# The elastic constant C33 and density of crystals of space group I-4m2, calculated

For 9 crystals of space group I-4m2, the table shows elastic constant C33 and density. These are results of PET-OMAD-S calculations run in UPET.

```
crystal,C33 (GPa),density (g/cm³)
Ge3Pb5C2,69,8.244
Hf4CN,255,12.955
GaIn2N3,194,6.725
MgZn2Se3,76,4.600
AlGa2Sb3,73,5.124
Al2InSbAs2,82,4.576
Al3AsN2,178,3.708
B7PN6,660,3.468
Ga3SbP2,100,4.803
```

No clear pattern links the elastic constant C33 to the density among these crystals. The density ranges from 3.468 g/cm³ for B7PN6 to 12.955 g/cm³ for Hf4CN.